### Calculated density of states near the Fermi level, distance to the site's neighbours and change in volume per atom for point defects in crystals that contain molybdenum

The table lists 7 point defects in crystals that contain molybdenum. For each one it gives the density of states near the Fermi level, distance to the site's neighbours and change in volume per atom. All values were calculated with r2SCAN in GPAW.

```
crystal      crystal structure                      defect  DOS within 0.4 eV of the Fermi level (states/eV per atom)  mean distance to neighbours (Å)  change in volume (%)
TaW2MoN4                  Amm2                       25% C                                                      0.352                            2.197                  0.51
MoB2                    P6/mmm                      25% Nb                                                      0.427                            2.419                  1.33
CoRu2Mo                 P4/mmm                      25% Ti                                                      0.911                            2.663                 -0.12
W2Mo2Si5Ge3               Amm2                      25% Sn                                                      0.336                            2.781                  4.45
IrMo3                    Pm-3n                      25% Pt                                                      1.048                            2.792                  0.29
WMoSi3Ge                  P4mm  Pb-doped, cell of 24 atoms                                                      0.316                            2.829                  6.10
Mo3Si                    Pm-3n                     16.7% W                                                      0.435                            2.841                  0.32
```

Compare the change in volume per atom and density of states near the Fermi level columns. Mostly, where the change in volume per atom is larger, the density of states near the Fermi level is lower. Not all crystals follow it. MoB2 with 25% Nb has a larger change in volume per atom than TaW2MoN4 with 25% C, 1.33 % versus 0.51 %. Its density of states near the Fermi level, however, is higher: 0.427 states/eV per atom versus 0.352 states/eV per atom. The density of states near the Fermi level spans from 0.316 states/eV per atom for Pb-doped WMoSi3Ge to 1.048 states/eV per atom for IrMo3 with 25% Pt.